Germanium-doped crystals: calculated change in volume per atom and distance to the site's neighbours

For 9 germanium-doped crystals I calculated the change in volume per atom and distance to the site's neighbours with SevenNet-l3i5, using SevenNet 0.13.0. The results are in the table.

| crystal | crystal structure | defect | change in volume (%) | mean distance to neighbours (Å) |
|---|---|---|---|---|
| Sc3InN4 | C2/m | Ge-doped, cell of 32 atoms | -1.4 | 2.175 |
| Zr2CuSb3 | P-4m2 | Ge-doped, cell of 24 atoms | -1.4 | 2.775 |
| Al4SbP3 | Cm | Ge-doped, cell of 32 atoms | 0.0 | 2.458 |
| YVO4 | I4_1/amd | Ge-doped, cell of 36 atoms | 0.2 | 1.775 |
| AlIn3N4 | P3m1 | Ge-doped, cell of 32 atoms | 0.8 | 2.043 |
| W3MoSi8 | Pmmm | Ge-doped, cell of 24 atoms | 0.9 | 2.653 |
| SiO2 | P1 | Ge-doped, cell of 24 atoms | 1.5 | 1.754 |
| Al2PN | R3m | Ge-doped, −1.5% biaxial strain in the (0001) plane, cell of 28 atoms | 2.0 | 2.422 |
| GaInP2 | R-3m | Ge-doped, cell of 28 atoms | 8.8 | 2.706 |

For the 3 crystals that contain phosphorus, the change in volume per atom averaged 3.6 %, compared with 0.1 % for the remaining ones. Plotting the change in volume per atom against the distance to the site's neighbours for these crystals gave no clear pattern.